## Point defects in crystals that contain molybdenum: outward shift of the neighbours and defect formation energy

This entry recorded the outward shift of the neighbours and defect formation energy of 9 point defects in crystals that contain molybdenum. All values were calculated at the PBEsol level with VASP 6.6.1.

| crystal | crystal structure | defect | mean outward shift of neighbours (Å) | defect formation energy (eV) |
|---|---|---|---|---|
| AlGaMo6 | Pm-3 | Al vacancy, cell of 31 atoms | -0.05 | 3.80 |
| MoS3 | Imma | Mo-on-S antisite (2-fold site), cell of 32 atoms | 0.01 | 2.50 |
| TlMo3Te3 | P6_3/m | Te-on-Tl antisite, cell of 28 atoms | -0.02 | 1.61 |
| TiAl6Mo | C2/m | Mo-on-Al antisite (next to 8 Al, 2 Mo and 2 Ti), cell of 24 atoms | -0.01 | 1.38 |
| Al2Mo3C | P4_132 | Al vacancy, cell of 23 atoms | -0.04 | 0.96 |
| TiNbMoSi6 | P2 | Mo-on-Ti antisite, cell of 36 atoms | 0.00 | 0.45 |
| HfCo4Mo | F-43m | Co-on-Mo antisite, cell of 24 atoms | -0.01 | 0.14 |
| TaWMoN3 | P3m1 | Mo-on-W antisite, cell of 24 atoms | 0.02 | -0.45 |
| W2MoN3 | Amm2 | Mo-on-W antisite (site 2 of 2), cell of 30 atoms | 0.03 | -0.54 |

The Mo-on-W antisite in W2MoN3 showed the largest outward shift of the neighbours in the table (0.03 Å), while the smallest outward shift of the neighbours, -0.05 Å, was found for the Al vacancy in AlGaMo6. A larger outward shift of the neighbours mostly went together with a lower defect formation energy. Compared with the Al vacancy in Al2Mo3C, the Mo-on-S antisite in MoS3 had a larger outward shift of the neighbours, 0.01 Å against -0.04 Å, but a higher defect formation energy, 2.50 eV against 0.96 eV, contrary to the tendency. A mean outward shift of the neighbours of -0.03 Å was found for the 3 crystals that contain aluminium, compared with 0.01 Å for the remainder.

The defects were taken as neutral, and their energies were given for atoms exchanged with the pure elements.